Calculations with PBEsol in VASP 6.6.1 yield the maximum atomic spin moment and density of the 13 crystals of space group I-4m2 that contain oxygen in the table. These calculations say nothing about whether all the crystals can be made. Some of them exist only on paper.

```
crystal      max. spin moment of an atom (μB)  density (g/cm³)
ZnCr4CuO8                                2.53              5.5
VSi2BiO8                                 0.70              5.6
ErAlP2O8                                 2.88              5.1
LaGdP2O8                                 6.79              5.2
LaNdAg2O4                                2.74              7.5
NbCrO4                                   2.71              4.9
Zn2CuO3                                  0.52              5.8
ErNbO4                                   2.86              6.2
NbVO4                                    1.65              4.8
Li2LaNdO4                                2.82              5.1
La2Ti3CoO10                              2.55              5.5
TaFeO4                                   3.69              6.8
Li2FeNiO4                                2.76              4.9
```

No evident pattern links the maximum atomic spin moment to the density among these crystals. Averaged over the 4 crystals that contain lanthanum, the maximum atomic spin moment is 3.73 μB, against 2.26 μB for the rest. At the extremes of maximum atomic spin moment stand LaGdP2O8 with 6.79 μB and Zn2CuO3 with 0.52 μB.